We calculated the change in volume per atom and distance to the site's neighbours for 9 point defects in crystals that contain oxygen with r2SCAN in the unnamed plane-wave code. The results are given in the table.

| crystal | crystal structure | defect | change in volume (%) | mean distance to neighbours (Å) |
|---|---|---|---|---|
| Sr2RuSnO6 | I4/m | Ga-doped, cell of 40 atoms | -2.1 | 2.012 |
| Nb2Cu3O8 | P-1 | F-doped, cell of 26 atoms | 0.9 | 2.222 |
| ScFeBi2O6 | R3 | 4.17% Cl | 11.0 | 2.881 |
| CaMoO4 | I4_1/a | W-doped, cell of 48 atoms | 0.0 | 1.788 |
| CaO | rock salt | 12.5% Ge | 12.2 | 2.650 |
| NbVO5 | Cm | Hf-doped, cell of 28 atoms | 1.5 | 2.060 |
| BaWO4 | I4_1/a | 12.5% Se | 15.6 | 2.327 |
| MgCu2O3 | Pmmn | Ag-doped, cell of 48 atoms | 1.3 | 2.175 |
| GeNi2O4 | spinel | Cl-doped, cell of 56 atoms | 2.1 | 2.283 |

At one end of the range stood BaWO4 with 12.5% Se, with a change in volume per atom of 15.6 %, the largest change in volume per atom in the table. At the other end stood Ga-doped Sr2RuSnO6, with -2.1 %. When the crystals were compared by change in volume per atom and by distance to the site's neighbours, a larger change in volume per atom was mostly matched by a larger distance to the site's neighbours. Comparing Hf-doped NbVO5 with F-doped Nb2Cu3O8 gave a counterexample. The change in volume per atom of Hf-doped NbVO5, 1.5 %, was larger than that of F-doped Nb2Cu3O8, 0.9 %, whereas its distance to the site's neighbours, 2.060 Å, was smaller than the 2.222 Å found for F-doped Nb2Cu3O8. Another departure appeared when BaWO4 with 12.5% Se was compared with ScFeBi2O6 with 4.17% Cl. Although BaWO4 with 12.5% Se had a larger change in volume per atom (15.6 % versus 11.0 %), the distance to the site's neighbours we obtained for it, 2.327 Å, was smaller than that of ScFeBi2O6 with 4.17% Cl, which was 2.881 Å.